Below you will find 16 crystals that contain iridium, together with their shear modulus, elastic constant C12 and elastic constant C44. These numbers were calculated using the unnamed plane-wave code and PBEsol.

```
crystal                shear modulus (GPa)  C12 (GPa)  C44 (GPa)
TiAlIrRu (P4mm)                      115.0     198.46     121.94
ZrIr3 (Cu3Au type)                   167.1     225.05     220.88
ScIr2 (cubic Laves)                  111.1     184.78     137.36
IrBi3 (Im-3)                          43.1      47.91      35.28
IrSn (P6/mmm)                         85.7     135.00      70.77
IrSb3 (Im-3)                          64.2      56.62      55.67
ThIr2 (cubic Laves)                   86.5     183.85     108.59
PtIrSi (half-Heusler)                 98.0     147.25      66.96
CaIr2O6 (P-31m)                       41.4     134.17      41.82
TiIr2Mo5 (P-4m2)                     119.0     172.72      87.62
FeIr3 (Cu3Au type)                   241.9     236.30     285.37
BaNiIr2 (R3m)                         42.1     131.98      10.71
Ta2IrW (P4/mmm)                       91.8     257.22      99.28
NbIr (P4/mmm)                        118.0     147.31     147.58
TaIrGe (half-Heusler)                 81.5     176.63     101.21
AlCuIrRu (P4mm)                      100.4     168.69     183.11
```

The shear modulus ranges from 41.4 GPa for CaIr2O6 up to 241.9 GPa for FeIr3. In most cases, a crystal whose shear modulus is higher also has a higher elastic constant C44. Not every pair follows this. The elastic constant C44 of PtIrSi (66.96 GPa) is lower than that of TaIrGe (101.21 GPa), even though PtIrSi has a higher shear modulus, 98.0 GPa against 81.5 GPa.